For each of 10 crystals of space group R3, the table gives the density, elastic constant C44 and elastic constant C33 as calculated with PET-OMat-S+D3(BJ) in UPET 0.3.1.

```
crystal,density (g/cm³),C44 (GPa),C33 (GPa)
Hf3Si3N8,7.507,83.80,371.39
Ru4SiGe3,9.775,71.00,349.16
AlGa2InS6,4.192,20.83,138.21
AlGa4InAs6,5.064,30.15,136.16
AlGaIn2S6,4.380,19.61,117.73
Hf3SeS5,6.474,10.84,38.81
ScGaCl6,2.768,4.18,22.05
SnPbBr6,4.907,5.89,19.17
SnPbI6,5.512,5.69,19.15
SnPbCl6,3.801,5.22,16.67
```

A higher density mostly goes with a higher elastic constant C44 in these crystals. An exception is SnPbI6: its density is higher than that of AlGa2InS6 (5.512 g/cm³ against 4.192 g/cm³), yet its elastic constant C44 is lower (5.69 GPa against 20.83 GPa). Averaged over the 4 crystals that contain gallium, the density is 4.101 g/cm³. The average over the others is 6.329 g/cm³.